### Exercise on crystals of space group P4mm: net spin moment per atom and density

We start from 10 crystals of space group P4mm. For each of them the table gives the net spin moment per atom and density, calculated at the PBE level with VASP 6.6.1.

```
crystal       net moment per atom (μB)  density (g/cm³)
Ti7Al4Cu3                        0.019            4.872
Mn3Zn2Cr3C2                      1.073            6.795
CrAlInCu                         0.620            6.860
Al2CoNi2Ge                       0.096            6.864
MnFeNi2                          1.014            8.611
Fe4BiP                           0.000            8.901
Ga2Fe3Co3Rh2                     1.412            9.146
FeNi9PdPt                        0.770           10.379
Hf2CrMoN4                        0.403           10.822
CoNi3Pt4                         0.675           15.653
```

Knowing the density of a crystal here tells us little about its net spin moment per atom. No crystal in the table exceeds CoNi3Pt4 in density (15.653 g/cm³), and none falls below Ti7Al4Cu3 (4.872 g/cm³). Although Mn3Zn2Cr3C2 and Al2CoNi2Ge agree closely in density (6.795 g/cm³ and 6.864 g/cm³), the net spin moment per atom of Mn3Zn2Cr3C2 is 1.073 μB and that of Al2CoNi2Ge is 0.096 μB. Split the table into the 3 crystals that contain aluminium and the rest. The mean density is 6.199 g/cm³ in the first group and 10.044 g/cm³ in the second.

One should expect PBE to give volumes slightly above the measured ones. The densities are then slightly too low.